**Calculated lattice parameter c and density of crystals of space group P-42m that contain arsenic**

For each of 6 crystals of space group P-42m that contain arsenic, the table gives lattice parameter c and density. Values are results of PET-OMat-S+D3(BJ) calculations carried out with UPET 0.3.1.

| crystal | c (Å) | density (g/cm³) |
|---|---|---|
| In4Sb2AsP | 6.2839 | 5.425 |
| In4SbAs2P | 6.1625 | 5.384 |
| AlGaIn2As4 | 5.9133 | 5.081 |
| Al4Sb2AsP | 5.8723 | 3.784 |
| AlGa2InAs4 | 5.7971 | 4.975 |
| Al4SbAs2P | 5.7322 | 3.614 |

There is a tendency for the density to be higher in crystals whose lattice parameter c is larger, with some exceptions. The tendency does not hold for Al4Sb2AsP compared with AlGa2InAs4. With a larger lattice parameter c (5.8723 Å, against 5.7971 Å for AlGa2InAs4), Al4Sb2AsP has a lower density, 3.784 g/cm³ against 4.975 g/cm³. Of the crystals listed, In4Sb2AsP has the highest density, at 5.425 g/cm³, and Al4SbAs2P the lowest, at 3.614 g/cm³.